Films that contain silicon: calculated surface energy and mean nearest-neighbour distance

Below are 14 films that contain silicon. Their surface energy and mean nearest-neighbour distance come from PET-MAD-S 1.6 calculations carried out in UPET.

| crystal | crystal structure | film | surface energy (J/m²) | mean nearest-neighbour distance (Å) |
|---|---|---|---|---|
| Cd3Os4Si3(100) | C2/m | 7.0 Å | 1.3 | 2.52 |
| TiSi(010) | Pnma | 7.2 Å | 2.0 | 2.45 |
| HfTiSi2(110) | P2_1/m | 9.0 Å | 2.3 | 2.50 |
| W2SiC(11-20) | P-6m2 | 7.4 Å | 3.1 | 2.23 |
| TiRu2Si(110) | Heusler | 18.9 Å | 2.7 | 2.54 |
| YNi2Si2(100) | I4/mmm | 5.9 Å | 1.9 | 2.37 |
| SiO2(0001) | P3_221 | 9.1 Å | 2.5 | 1.58 |
| Si3C(11-20) | R3m | 6.6 Å | 1.0 | 1.97 |
| NbSiAs(100) | P4/nmm | 8.8 Å | 2.0 | 2.59 |
| TaSiC2(10-10) | P6_3mc | 8.3 Å | 1.8 | 1.91 |
| TiPdSi2(010) | Pmn2_1 | 5.7 Å | 1.0 | 2.51 |
| ZrSiC2(11-20) | R3m | 9.9 Å | 1.2 | 1.93 |
| SiGe2Pb(11-20) | R3m | 6.2 Å | 0.7 | 2.50 |
| TiTaSi4(110) | C2/m | 6.8 Å | 2.2 | 2.47 |

NbSiAs(100) has the largest mean nearest-neighbour distance in the table, 2.59 Å, and SiO2(0001) the smallest, 1.58 Å. Knowing the surface energy of a crystal in this table says little about its mean nearest-neighbour distance.